Below are 10 crystals that contain gallium with their density and mean nearest-neighbour distance. The values come from calculations with MACE-MPA-0+D3(BJ), run in MACE 0.3.16. The mean atomic mass comes from the chemical formula, not from the calculations.

| crystal | structure | density (g/cm³) | mean atomic mass (u) | mean nearest-neighbour distance (Å) |
|---|---|---|---|---|
| RbHf2GaO6 | P4/mmm | 6.908 | 60.8 | 2.08 |
| MgZnGa4O8 | F-43m | 5.572 | 35.5 | 1.99 |
| Ga5Sb2As3 | R3m | 5.400 | 81.7 | 2.49 |
| GaIn4As4P | Imm2 | 5.299 | 86.0 | 2.58 |
| GaSe | P6_3/mmc | 4.971 | 74.3 | 2.45 |
| GaInP2 | Pmn2_1 | 4.453 | 61.6 | 2.41 |
| Rb3GaO3 | C2/m | 4.420 | 53.4 | 2.26 |
| Ba2YGaS5 | Cmc2_1 | 4.213 | 66.0 | 2.60 |
| LiGaO2 | Pna2_1 | 4.131 | 27.2 | 1.89 |
| Na3GaO3 | C2/m | 3.270 | 26.7 | 2.03 |

Ba2YGaS5 has the largest mean nearest-neighbour distance in the table, 2.60 Å. LiGaO2 has the smallest mean nearest-neighbour distance, 1.89 Å. The mean atomic mass and the mean nearest-neighbour distance tend to go together. A higher mean atomic mass usually comes with a larger mean nearest-neighbour distance. One exception is Ga5Sb2As3 against Ba2YGaS5. Ga5Sb2As3 has the higher mean atomic mass (81.7 u against 66.0 u), but its mean nearest-neighbour distance is smaller: 2.49 Å against 2.60 Å.